Using the unnamed code with PBEsol, we calculated the volume per atom, density and effective hole mass of 9 crystals of space group P4/mmm. The results are tabulated here.

| crystal | volume per atom (Å³) | density (g/cm³) | hole mass (mₑ) |
|---|---|---|---|
| RbPbI2Br | 45.818 | 4.54 | 0.1 |
| HfTi2Pb3O9 | 12.729 | 9.04 | 0.4 |
| BaHfIn2O6 | 13.548 | 7.86 | 0.7 |
| Cs2BrCl | 36.030 | 4.39 | 1.0 |
| K2HF | 19.870 | 2.05 | 1.2 |
| KScSn2O6 | 12.752 | 5.44 | 1.5 |
| Mg3ZrHf2O9 | 13.348 | 5.52 | 1.7 |
| Li2TaNbO6 | 12.113 | 5.26 | 1.8 |
| BaHfAl2O6 | 10.347 | 7.47 | 2.0 |

The largest effective hole mass in the table belongs to BaHfAl2O6 (2.0 mₑ), the smallest to RbPbI2Br (0.1 mₑ). In general, volume per atom falls as effective hole mass rises in this set. For K2HF and HfTi2Pb3O9, the trend is reversed: 1.2 mₑ against 0.4 mₑ in effective hole mass, but 19.870 Å³ against 12.729 Å³ in volume per atom, so the volume per atom of K2HF is larger. Among the 6 crystals that contain oxygen, the mean effective hole mass is 1.4 mₑ. For all others it is 0.8 mₑ. These results do not establish that every crystal listed can be made, and some are known only from calculations.